Crystals that contain nickel: density, volume per atom and density of states near the Fermi level

This memo covers 12 crystals that contain nickel. Their density, volume per atom and density of states near the Fermi level were calculated with VASP 6.6.1 using r2SCAN, and the results are tabulated below. Unlike the other columns, the mean atomic mass is fixed by the formula and not calculated.

| crystal | density (g/cm³) | mean atomic mass (u) | volume per atom (Å³) | DOS within 0.2 eV of the Fermi level (states/eV per atom) |
|---|---|---|---|---|
| NiBr3 (R-3c) | 5.29 | 75 | 23.41 | 0.82 |
| BaNiS3 (P6_3/mmc) | 4.48 | 58 | 21.64 | 0.15 |
| Dy2NiIr (Heusler) | 12.41 | 144 | 19.27 | 3.56 |
| Ni2PtSi3Ge3 (Amm2) | 7.57 | 68 | 14.97 | 0.38 |
| LaMgNi4 (F-43m) | 7.47 | 66 | 14.74 | 0.90 |
| Ni2Cu3AgSn2 (Pmm2) | 9.49 | 82 | 14.29 | 0.42 |
| NiPtSiGe (P2_1/m) | 10.32 | 89 | 14.26 | 0.35 |
| ZrNi2Si2 (I4/mmm) | 6.48 | 53 | 13.56 | 0.54 |
| CoNiRuSi6 (P3m1) | 5.34 | 43 | 13.39 | 0.31 |
| LiGa2Ni (Heusler) | 6.84 | 51 | 12.45 | 0.23 |
| V6CoNi (Pm-3) | 7.08 | 53 | 12.41 | 0.99 |
| Al3Ni2Rh (P4/mmm) | 6.80 | 50 | 12.26 | 0.36 |

At the top of the range for volume per atom is NiBr3, with 23.41 Å³. At the bottom is Al3Ni2Rh, with 12.26 Å³. There is a general tendency for the mean atomic mass to be higher where the volume per atom is larger. Compare BaNiS3 with NiPtSiGe: volume per atom 21.64 Å³ against 14.26 Å³, mean atomic mass 58 u against 89 u. Here the larger volume per atom comes with a lower mean atomic mass, contrary to the tendency.